### Calculated minimum direct gap, electron affinity and ionisation energy of films with (100) faces

For 8 films with (100) faces, the following table gives the minimum direct gap, electron affinity and ionisation energy. All values were calculated with PBEsol, using Quantum ESPRESSO 7.5. The geometries were not relaxed with the method used here but beforehand with PBE.

| crystal | crystal structure | film | minimum direct gap (eV) | electron affinity (eV) | ionisation energy (eV) |
|---|---|---|---|---|---|
| HfO2(100) | P4_2/nmc | 9.0 Å | 3.283 | 1.95 | 5.06 |
| YTaO4(100) | I-4m2 | 4.0 Å | 4.735 | 2.72 | 7.07 |
| SiO2(100) | I4_1/amd | 3.5 Å | 5.084 | 3.20 | 8.10 |
| MgF2(100) | rutile | 11.7 Å | 6.446 | 3.21 | 9.52 |
| ZrO2(100) | Pca2_1 | 8.0 Å | 3.676 | 3.50 | 7.18 |
| ZrTiO4(100) | I-4m2 | 3.9 Å | 3.856 | 3.70 | 7.24 |
| AlIn2As3(100) | I-4m2 | 8.5 Å | 0.944 | 4.07 | 5.02 |
| SnO2(100) | rutile | 14.5 Å | 1.132 | 6.84 | 7.97 |

- The highest ionisation energy in the table belongs to MgF2(100), at 9.52 eV, and the lowest to AlIn2As3(100), at 5.02 eV.
- There is a tendency for minimum direct gap and ionisation energy to go together: a larger minimum direct gap generally comes with a higher ionisation energy.
- An exception is YTaO4(100): its minimum direct gap is larger than that of SnO2(100) (4.735 eV against 1.132 eV), yet its ionisation energy is lower (7.07 eV against 7.97 eV).